The table lists the effective electron mass and lattice parameter a of 12 crystals of space group P3m1 that contain sulfur, calculated with GFN1-xTB in tblite.

```
crystal,electron mass (mₑ),a (Å)
W2Mo2Se7S,0.995,3.314
W2Mo2Se5S3,0.945,3.284
W4Se7S,0.695,3.271
W2Se3S,0.615,3.260
W3MoSe4S4,1.008,3.251
W2MoSe2S4,0.832,3.251
W4Se5S3,0.766,3.249
WMo3TeS7,0.849,3.244
W2Mo2SeS7,0.879,3.236
W3MoSe2S6,0.873,3.233
W4SeS7,0.604,3.209
W4TeS7,0.926,3.203
```

The data give no clear connection between effective electron mass and lattice parameter a. The lattice parameter a ranges from 3.203 Å for W4TeS7 to 3.314 Å for W2Mo2Se7S.